The elastic constant C44 and bulk modulus given below for 11 crystals that contain oxygen were obtained from PBEsol calculations performed with VASP. The mean atomic mass requires no calculation, being determined by the composition of each crystal.

| crystal | C44 (GPa) | bulk modulus (GPa) | mean atomic mass (u) |
|---|---|---|---|
| K2TaBiO6 (Fm-3m) | 77.93 | 152 | 56.41 |
| YGaO3 (cubic perovskite) | 99.29 | 201 | 41.33 |
| CdCoO2 (P4/mmm) | 37.53 | 167 | 50.84 |
| ScSbO4 (I4_1/amd) | 56.67 | 149 | 38.45 |
| PbZrO3 (cubic perovskite) | 64.41 | 170 | 69.28 |
| ZrCdO3 (R-3) | 34.09 | 149 | 50.33 |
| Sc2CuAgO4 (P-6m2) | 15.43 | 142 | 40.67 |
| NaLiGeTeO6 (R3) | 16.19 | 51 | 32.62 |
| YAlO3 (R32) | 75.81 | 182 | 32.78 |
| CsAuO (I4/mmm) | 5.43 | 26 | 115.29 |
| RbYO2 (R-3m) | 33.95 | 87 | 51.59 |

- On the whole, the bulk modulus tends to be higher where the elastic constant C44 is higher.
- The trend does not hold for K2TaBiO6 and PbZrO3. The elastic constant C44 is higher for K2TaBiO6 (77.93 GPa) than for PbZrO3 (64.41 GPa), but the bulk modulus of K2TaBiO6, 152 GPa, is lower than the 170 GPa of PbZrO3.
- Of the crystals listed, 3 contain yttrium. Their elastic constant C44 averages 69.68 GPa, whereas the remaining crystals average 38.46 GPa.
- YGaO3 shows the highest elastic constant C44 of all entries, 99.29 GPa. At the other end of the range lies CsAuO, with 5.43 GPa.